# Computed lattice parameter c and mean nearest-neighbour distance of crystals of space group P2/m that contain chlorine

The table contains 6 crystals of space group P2/m that contain chlorine together with their lattice parameter c and mean nearest-neighbour distance, which were calculated with rev-vdW-DF2 in CP2K. The calculations did not establish whether all of the crystals can be synthesised, and some of them are known only on paper.

\begin{tabular}{lrr}
\hline
crystal & c (Å) & mean nearest-neighbour distance (Å) \\
\hline
ScTaBi2Cl2 & 7.21 & 2.6755 \\
NbAlBi2Cl2 & 7.24 & 2.7041 \\
NbAlAs2Cl2 & 6.76 & 2.5562 \\
ScTaP2Cl2 & 6.30 & 2.4892 \\
NbAlP2Cl2 & 6.56 & 2.4908 \\
ScTaSb2Cl2 & 6.94 & 2.6441 \\
\hline
\end{tabular}

Ranking the crystals by mean nearest-neighbour distance and by lattice parameter c gave identical lists.